The table that follows gives calculated values of density of states near the Fermi level and work function for 8 films with (11-20) faces. All calculations were run in the unnamed code with r2SCAN+SOC. For the structures themselves, a prior relaxation with PBEsol was used.

```
crystal,crystal structure,film,DOS within 0.2 eV of the Fermi level (states/eV per atom),work function (eV)
NbAlMo(11-20),P3m1,4.5 Å,1.01,4.41
InCuO2(11-20),P3m1,8.6 Å,0.55,4.82
ZnSiSb2(11-20),R3m,6.4 Å,0.48,5.05
TaC(11-20),WC type,6.0 Å,0.47,4.02
BaSi2(11-20),P6/mmm,4.1 Å,0.43,3.31
Ta2AsP(11-20),P-6m2,8.3 Å,0.38,4.30
ScTaC2(11-20),R-3m,7.9 Å,0.29,3.89
Li4MgHg2Ge(11-20),R3m,11.4 Å,0.26,3.64
```

The table shows a general tendency for the density of states near the Fermi level to rise with the work function, even if individual crystals depart from it. The tendency is not without exceptions. Thus ZnSiSb2(11-20) has a larger work function than NbAlMo(11-20) (5.05 eV against 4.41 eV), yet its density of states near the Fermi level is lower: 0.48 states/eV per atom compared with 1.01 states/eV per atom. In the case of ScTaC2(11-20) and BaSi2(11-20), the trend fails as well. With 3.89 eV, the work function of ScTaC2(11-20) is larger than that of BaSi2(11-20) (3.31 eV), whereas the density of states near the Fermi level of ScTaC2(11-20), at 0.29 states/eV per atom, is lower than the 0.43 states/eV per atom of BaSi2(11-20). Within this set, ZnSiSb2(11-20) shows the largest work function and BaSi2(11-20) the smallest.